Listed here are 10 crystals that contain oxygen together with their density and volume per atom. The calculations used PET-OMat-S as implemented in UPET. The column of mean atomic mass is taken from the formulas alone.

```
crystal	structure	mean atomic mass (u)	density (g/cm³)	volume per atom (Å³)
Hf4Zn3SnO12	Im-3	61.04	8.311	12.2
CrFeO3	R-3	31.17	4.954	10.4
LaMnBiO	P4/nmm	104.71	7.259	24.0
LaH3C3O6	R3m	21.07	3.187	11.0
MnBiO3	R3m	62.38	7.786	13.3
SrMnFeSbO6	R3	41.62	5.678	12.2
HfGeO3	Amm2	59.82	7.032	14.1
CaSeO4	I4_1/a	30.51	3.906	13.0
ZrMnO3	R-3	38.83	5.087	12.7
PbZrO3	I4/mcm	69.28	7.972	14.4
```

As a rule, the entries with a higher mean atomic mass are also those with a larger volume per atom. The trend does not hold for Hf4Zn3SnO12 and CaSeO4. Although the mean atomic mass of Hf4Zn3SnO12 is higher (61.04 u versus 30.51 u), its volume per atom is smaller (12.2 Å³ versus 13.0 Å³). At the top of the range in volume per atom stands LaMnBiO with 24.0 Å³. At the bottom stands CrFeO3 with 10.4 Å³.